This table gives the formation energy, mean nearest-neighbour distance and density of 16 crystals of space group C2/m. The values are results of calculations with r2SCAN in VASP.

\begin{tabular}{lrrr}
\hline
crystal & formation energy (eV/atom) & mean nearest-neighbour distance (Å) & density (g/cm³) \\
\hline
TaNbRe2 & -0.23 & 2.742 & 16.62 \\
Ta6WC7 & -0.58 & 2.214 & 14.54 \\
HfTa3C2 & -0.72 & 2.205 & 14.39 \\
Hf2TaNbC4 & -0.98 & 2.257 & 11.99 \\
HfCoNiSi2 & -0.73 & 2.353 & 8.88 \\
Zr5HfN6 & -1.99 & 2.269 & 8.30 \\
SnPb3Te2Se2 & -0.51 & 3.109 & 7.61 \\
ZrTaSi4 & -0.44 & 2.530 & 6.75 \\
ZrTi3N4 & -1.94 & 2.112 & 5.91 \\
Sc2InN3 & -1.43 & 2.252 & 5.74 \\
Ge8Te3Se2S3 & -0.07 & 2.635 & 5.34 \\
Ti6CN5 & -1.85 & 2.103 & 5.30 \\
ZrNbSi4 & -0.51 & 2.530 & 5.19 \\
Si6GeSnO16 & -2.59 & 1.788 & 5.02 \\
CaNb2O6 & -3.17 & 1.915 & 4.30 \\
CaFeClO2 & -2.32 & 2.166 & 3.32 \\
\hline
\end{tabular}

The mean nearest-neighbour distance and the formation energy tend to rise together. Where the mean nearest-neighbour distance is larger, the formation energy is mostly higher too. Compare Zr5HfN6 and HfTa3C2. The mean nearest-neighbour distance of Zr5HfN6 is larger, at 2.269 Å against 2.205 Å. Yet its formation energy is lower: −1.99 eV/atom against −0.72 eV/atom. Another exception appears when Hf2TaNbC4 is compared with Ta6WC7. Hf2TaNbC4 has a larger mean nearest-neighbour distance (2.257 Å against 2.214 Å). Its formation energy is still lower (−0.98 eV/atom against −0.58 eV/atom). Take HfTa3C2, with a mean nearest-neighbour distance of 2.205 Å, and CaFeClO2, with 2.166 Å. The two are close. The formation energy, at −0.72 eV/atom and −2.32 eV/atom, is not. Among these crystals, the formation energy of Ge8Te3Se2S3 is highest, namely −0.07 eV/atom. That of CaNb2O6 is lowest, namely −3.17 eV/atom. The mean formation energy is −2.69 eV/atom among the 3 crystals that contain oxygen. It is −0.92 eV/atom among all other entries.